Data on band gaps for crystals that contain iodine

The table below holds the band gaps of 10 crystals that contain iodine, obtained from optB88-vdW calculations performed in VASP. The structures used here were obtained from an earlier relaxation with PBEsol. Unlike the other columns, the mean atomic mass comes directly from the formula, not from the calculations.

```
crystal      structure  mean atomic mass (u)  band gap (eV)
Cs2PbI3Cl3         R3m                106.67          0.000
CsKPb2I6        P4/mmm                134.78          1.319
Pt2IN            P-4m2                132.77          0.000
BaBiIO2           Cmcm                101.04          2.957
KInPI              R3m                 77.95          1.120
RbKPb2I6        P4/mmm                130.04          1.312
K2Ge2I3Br3          Cm                 84.39          0.727
Cs2Ge2I3Br3         Cm                103.15          0.608
KTlPb2I6        P4/mmm                141.93          1.420
RbPbI2Br        P4/mmm                125.27          1.314
```

The mean atomic mass and the band gap show no clear relation in this table. CsKPb2I6 (mean atomic mass 134.78 u, band gap 1.319 eV) and Pt2IN (mean atomic mass 132.77 u, band gap 0.000 eV) match in mean atomic mass but not in band gap.